# Crystals of space group P6_3/mmc that contain carbon: lattice parameter a, minimum optical phonon frequency and density of states near the Fermi level

For 11 crystals of space group P6_3/mmc that contain carbon, the lattice parameter a, minimum optical phonon frequency and density of states near the Fermi level were calculated with r2SCAN using the unnamed plane-wave code, and the results are collected in the table below.

```
crystal,a (Å),min. optical phonon at Γ (cm⁻¹),DOS within 0.2 eV of the Fermi level (states/eV per atom)
Nb2PC,3.31,121.8,0.313
Ti2AlC,3.06,100.0,0.321
Zr2SnC,3.38,68.3,0.371
TaC,3.69,175.1,0.414
Nb2GaC,3.14,82.7,0.417
Nb2PbC,3.31,51.1,0.429
Ti2SnC,3.17,70.5,0.435
Nb2SbC,3.38,87.1,0.511
Zr2RuC,3.26,55.3,0.661
HfNb2C,3.13,-71.7,0.944
Zr2MoC,3.23,-73.0,0.985
```

The highest minimum optical phonon frequency in the table belongs to TaC (175.1 cm⁻¹). The lowest minimum optical phonon frequency belongs to Zr2MoC (-73.0 cm⁻¹). Crystals with a higher minimum optical phonon frequency tend, on the whole, to have a lower density of states near the Fermi level. One departure from the trend involves Nb2SbC and Zr2SnC. The minimum optical phonon frequency is 87.1 cm⁻¹ for Nb2SbC and 68.3 cm⁻¹ for Zr2SnC, whereas the density of states near the Fermi level is 0.511 states/eV per atom and 0.371 states/eV per atom respectively, so the density of states near the Fermi level of Nb2SbC is higher despite its higher minimum optical phonon frequency. Likewise, TaC has a higher minimum optical phonon frequency than Ti2AlC (175.1 cm⁻¹ and 100.0 cm⁻¹ respectively), whereas its density of states near the Fermi level, at 0.414 states/eV per atom, is higher than that of Ti2AlC, at 0.321 states/eV per atom. Negative frequencies in the table denote imaginary modes. Where one appears, the structure is not stable in the form given.